## Minimum direct gaps of crystals that contain strontium

Here we consider 12 crystals that contain strontium and report their minimum direct gaps, which were calculated at the HSE06 level with VASP 6.6.1. The crystal structures entering these calculations had been relaxed with PBE in a prior step. The mean atomic mass simply reflects the formula of each crystal and is not a calculated result.

| crystal | structure | minimum direct gap (eV) | mean atomic mass (u) |
|---|---|---|---|
| SrF2 | fluorite | 8.925 | 41.87 |
| Sr2MgB2O6 | C2/m | 6.322 | 28.83 |
| SrCa2Zr3O9 | P4/mmm | 5.288 | 39.03 |
| BaSrZrHfO6 | Pmmm | 4.968 | 59.07 |
| Sr2HfTiO6 | Amm2 | 4.757 | 49.76 |
| SrHf2PbO6 | Pmm2 | 4.620 | 74.78 |
| BaSrTi2O6 | Cm | 4.106 | 41.67 |
| BaSrHfTiO6 | Pmm2 | 4.085 | 54.73 |
| Ba2SrTi3O9 | Pmm2 | 3.764 | 43.32 |
| SrSnO3 | I4/mcm | 3.138 | 50.87 |
| Sr2CdP2 | Ibam | 1.679 | 69.92 |
| SrLi4TeC | R3m | 0.856 | 36.43 |

Among these crystals, SrF2 has the largest minimum direct gap, at 8.925 eV, while SrLi4TeC has the smallest, at 0.856 eV. For these crystals, the minimum direct gap and the mean atomic mass appear to vary independently of one another.